## Survey of band gaps across crystals of two elements

Calculations with MS2 in VASP give the band gaps of 9 crystals of two elements. The table collects the results. A prior relaxation with PBE+D3(BJ) provided the crystal structures. The mean atomic mass in the table was not computed. It is fixed by the chemical formula.

| crystal | band gap (eV) | mean atomic mass (u) |
|---|---|---|
| RuSe2 (P6_3/mmc) | 0.000 | 86.3 |
| PtSe2 (CdI2 type) | 0.000 | 117.7 |
| SbTe (rock salt) | 0.000 | 124.7 |
| Sb2Te3 (Pnma) | 0.363 | 125.3 |
| TeSe5 (P2) | 0.404 | 87.1 |
| ZrS2 (CdI2 type) | 0.876 | 51.8 |
| HfS2 (CdI2 type) | 1.034 | 80.9 |
| InS (R3m) | 1.111 | 73.4 |
| GeF2 (Pnma) | 4.350 | 36.9 |

The band gap and the mean atomic mass tend to move in opposite directions. Where the band gap is larger, the mean atomic mass is mostly lower. Sb2Te3 is an exception. Its band gap is larger than that of RuSe2 (0.363 eV against 0.000 eV). Yet its mean atomic mass, 125.3 u, is higher than that of RuSe2, 86.3 u.